**Table of lattice parameter a and net spin moment per atom, crystals of the CsCl type**

For 9 crystals of the CsCl type, lattice parameter a and net spin moment per atom were computed. The method was vdW-DF-cx, and the program was VASP. The table shows the results.

```
crystal  a (Å)  net moment per atom (μB)
FeNi     2.810                      1.69
AlFe     2.854                      0.35
MnAl     2.919                      0.91
TiCo     2.942                      0.33
FeMo     2.972                      0.90
FePd     3.005                      1.68
FePt     3.019                      1.69
TiCu     3.048                      0.45
TiAg     3.236                      0.48
```

Series with one element moving down a group: FeNi 1.69 μB, FePd 1.68 μB, FePt 1.69 μB. The net spin moment per atom does not change in one direction throughout. The net spin moment per atom and the lattice parameter a show no clear relation in this table. Split the table by whether the crystals contain titanium. The 3 that do have a mean net spin moment per atom of 0.42 μB. The others have a mean of 1.20 μB.